## Crystals of three elements and their calculated band gap, density, volume per atom and maximum zone-centre phonon frequency without LO shift

The table below gives band gap, density, volume per atom and maximum zone-centre phonon frequency without LO shift for 7 crystals of three elements. All values were obtained from LDA+U calculations carried out in VASP.

| crystal | structure | band gap (eV) | density (g/cm³) | volume per atom (Å³) | max. phonon at Γ, no LO shift (cm⁻¹) |
|---|---|---|---|---|---|
| MgGeO2 | R-3m | 0.878 | 4.91 | 10.9 | 501.6 |
| CaMgO2 | R-3m | 4.215 | 3.62 | 11.0 | 527.6 |
| BaSnO3 | cubic perovskite | 0.983 | 7.30 | 13.8 | 637.0 |
| BaZrO3 | cubic perovskite | 3.116 | 6.38 | 14.4 | 523.9 |
| BaPbO3 | cubic perovskite | 0.000 | 8.33 | 15.7 | 626.3 |
| RbCdF3 | cubic perovskite | 2.934 | 5.17 | 16.4 | 463.8 |
| Mg2TeS | P-4m2 | 1.576 | 3.23 | 26.7 | 315.1 |

Of all entries, BaSnO3 shows the highest maximum zone-centre phonon frequency without LO shift and Mg2TeS the lowest, at 637.0 cm⁻¹ and 315.1 cm⁻¹ respectively. Crystals with a higher maximum zone-centre phonon frequency without LO shift tend to have a higher density as well, although the trend is not strict.

Compared with RbCdF3, CaMgO2 has a higher maximum zone-centre phonon frequency without LO shift (527.6 cm⁻¹ versus 463.8 cm⁻¹) but a density that is lower (3.62 g/cm³ versus 5.17 g/cm³), contrary to the general tendency. Taking only the 3 crystals that contain barium, the mean maximum zone-centre phonon frequency without LO shift comes to 595.7 cm⁻¹. Over all other entries it is 452.0 cm⁻¹.